Overview of the maximum shift of a host atom and defect formation energy of aluminium vacancies

I computed the maximum shift of a host atom and defect formation energy of 14 aluminium vacancies at the PBEsol level with the unnamed code, and the table below summarizes the values.

```
crystal     crystal structure                                                               defect  max. shift of a host atom (Å)  defect formation energy (eV)
Al4As3P                  Amm2                  Al vacancy (next to 3 As and 1 P), cell of 63 atoms                           0.28                         4.360
Al10Ni3Rh2             P4/mmm                 Al vacancy (next to 6 Al and 4 Ni), cell of 29 atoms                           0.28                         1.496
Sc3AlN4                  R-3m                                         Al vacancy, cell of 31 atoms                           0.12                         8.184
Al2O3                    R-3c                                         Al vacancy, cell of 39 atoms                           0.21                         4.469
Ti2NbAl9                 C2/m                           Al vacancy (site 5 of 5), cell of 35 atoms                           0.11                         2.755
Al3GaP4                 P-43m                                         Al vacancy, cell of 31 atoms                           0.12                         5.108
Al2Ga4As5N                 Pm                           Al vacancy (next to 1 N), cell of 23 atoms                           0.67                         3.270
Ga3AlAs4                   Cm  Al vacancy, +1% biaxial strain in the (001) plane, cell of 31 atoms                           0.30                         3.700
MgAl2H8                     –                                  Al vacancy, sheet, cell of 43 atoms                           0.86                         6.190
Ta2NbAl12W               Pmmm                           Al vacancy (site 5 of 6), cell of 31 atoms                           0.08                         1.583
Zr6Al2Fe                P-62m                                         Al vacancy, cell of 26 atoms                           0.26                         2.575
Ti4Al5Ag               P4/mmm                           Al vacancy (site 1 of 3), cell of 39 atoms                           0.06                         2.770
AlMoB                    Cmcm                                         Al vacancy, cell of 29 atoms                           0.23                         1.518
ThAl8Pd4               I4/mmm                          Al vacancy (10-fold site), cell of 25 atoms                           0.15                         1.719
```

The Al vacancy in Sc3AlN4 has the highest defect formation energy in the table, at 8.184 eV, while the lowest defect formation energy, 1.496 eV, belongs to the Al vacancy in Al10Ni3Rh2. I could not identify a clear trend linking the maximum shifts of a host atom to the defect formation energies in this set.